Films that contain nitrogen and their band gap and electron affinity

Here we look at 10 films that contain nitrogen. For each one, LDA calculations in SIESTA gave the band gap and electron affinity shown in the table. The crystal structures were relaxed beforehand with another method, PBEsol.

\begin{tabular}{lrrrr}
\hline
crystal & crystal structure & film & band gap (eV) & electron affinity (eV) \\
\hline
NaPN2(110) & I-42d & 7.0 Å & 2.821 & 2.5 \\
Y2ScAlN4(11-20) & R3m & 4.9 Å & 0.299 & 2.9 \\
ScN(110) & rock salt & 9.5 Å & 0.300 & 3.0 \\
MgGeN2(100) & Pna2\_1 & 5.5 Å & 1.548 & 3.5 \\
Sc2AlInN4(11-20) & R-3m & 4.7 Å & 0.431 & 3.5 \\
AlN(110) & rock salt & 17.2 Å & 1.209 & 3.6 \\
Mg2Si3GeN6(110) & – & 10 Å, Ge at the surface & 2.085 & 3.6 \\
InAlN2(11-20) & R3m & 6.6 Å & 1.095 & 4.4 \\
Ge2N2O(010) & Cmc2\_1 & 11.6 Å & 1.750 & 5.0 \\
Mg2SiSnN4(100) & I-4 & 11.8 Å & 0.203 & 5.1 \\
\hline
\end{tabular}

- The band gap does not follow the electron affinity in any clear way here.
- For Ge2N2O(010) the electron affinity is 5.0 eV and the band gap 1.750 eV. For Mg2SiSnN4(100) these are 5.1 eV and 0.203 eV: nearly the same electron affinity, clearly different band gap.
- Averaged over the 3 crystals that contain scandium, the electron affinity is 3.1 eV. The remaining crystals average 4.0 eV.
- Among these crystals, NaPN2(110) has the smallest electron affinity (2.5 eV) and Mg2SiSnN4(100) the largest (5.1 eV).